I calculated the band gap and effective electron mass for 13 crystals of space group C2/m with LDA, using VASP, and list the results below. Before these calculations, I relaxed all structures with PBE+D3(BJ).

| crystal | band gap (eV) | electron mass (mₑ) |
|---|---|---|
| MgZnCl4 | 4.10 | 0.425 |
| CaCdCl4 | 3.48 | 0.438 |
| CaCdBr4 | 2.78 | 0.330 |
| AlAgCl4 | 2.69 | 0.369 |
| CaCdI4 | 2.13 | 0.569 |
| GaAgCl4 | 1.72 | 0.431 |
| TaCl4 | 0.96 | 1.983 |
| NbCl4 | 0.87 | 2.050 |
| GaAuCl4 | 0.84 | 0.387 |
| PtSnS4 | 0.68 | 0.920 |
| HfPt3S8 | 0.67 | 0.464 |
| GaCuCl4 | 0.63 | 0.560 |
| InSe | 0.47 | 0.214 |

Sorting by band gap does not bring the effective electron mass into any clear order. At the top end of effective electron mass is NbCl4 with 2.050 mₑ. At the bottom end is InSe with 0.214 mₑ.